Each row gives the calculated elastic constant C11 and Young's modulus of one of 10 crystals that contain gold (PBEsol, VASP 6.6.1).

| crystal | structure | C11 (GPa) | Young's modulus (GPa) |
|---|---|---|---|
| AuPdSn4 | P4/mmm | 98.8 | 26.6 |
| In2Au | CdI2 type | 57.6 | 37.9 |
| Ga2Au | CdI2 type | 89.5 | 72.2 |
| CaAuSb | P6_3/mmc | 151.7 | 73.9 |
| Li4CuAuSb2 | R3m | 116.6 | 74.3 |
| CuAu3 | Cu3Au type | 203.4 | 101.7 |
| Al2Au | CdI2 type | 119.4 | 118.0 |
| TiGaAu | half-Heusler | 173.1 | 133.5 |
| BeAu | CsCl type | 219.3 | 145.8 |
| ZrAlAu | half-Heusler | 191.8 | 150.5 |

In most pairs of crystals, the one with the higher Young's modulus also has the higher elastic constant C11. TiGaAu goes against this: its Young's modulus is higher than that of CuAu3 (133.5 GPa against 101.7 GPa), yet its elastic constant C11 is lower (173.1 GPa against 203.4 GPa). For Al2Au 118.0 GPa, Ga2Au 72.2 GPa, In2Au 37.9 GPa, where only one element changes down its group, the Young's modulus declines at each step.